For 10 crystals of space group Cm, I calculated formation energy, volume per atom and density of states near the Fermi level with PBEsol in Quantum ESPRESSO, and the table collects them. Unlike the other columns, the mean atomic mass follows from the formula alone.

```
crystal      formation energy (eV/atom)  mean atomic mass (u)  volume per atom (Å³)  DOS within 0.2 eV of the Fermi level (states/eV per atom)
AuHgPbAs2                          0.03                   151                  23.6                                                        0.3
In4BiSbP2                         −0.03                   106                  30.6                                                        0.1
Ta3NbC5                           −0.14                    77                  11.8                                                        0.4
Cu5TeS4                           −0.17                    57                  18.0                                                        0.7
Co3RuSi2Ge2                       −0.38                    60                  12.8                                                        0.6
Nb3CrC2N2                         −0.64                    48                  10.3                                                        0.3
AlB2PN2                           −0.68                    18                  12.0                                                        0.1
Ta2W3CN4                          −0.75                    98                  10.3                                                        0.3
Ta2V3CN4                          −1.11                    58                   9.5                                                        0.5
Ti3Ta2CN4                         −1.23                    57                  10.2                                                        0.6
```

By and large, the volume per atom is larger for crystals whose formation energy is higher. An exception shows up with Ta3NbC5, whose formation energy of −0.14 eV/atom is higher than that of Co3RuSi2Ge2 (−0.38 eV/atom). Its volume per atom, 11.8 Å³, is nonetheless smaller than the 12.8 Å³ of Co3RuSi2Ge2.

The 5 crystals that contain carbon have a mean volume per atom of 10.4 Å³, the others one of 19.4 Å³. For Ta2V3CN4 the volume per atom is 9.5 Å³, the smallest in the set, whereas In4BiSbP2 reaches 30.6 Å³, the largest.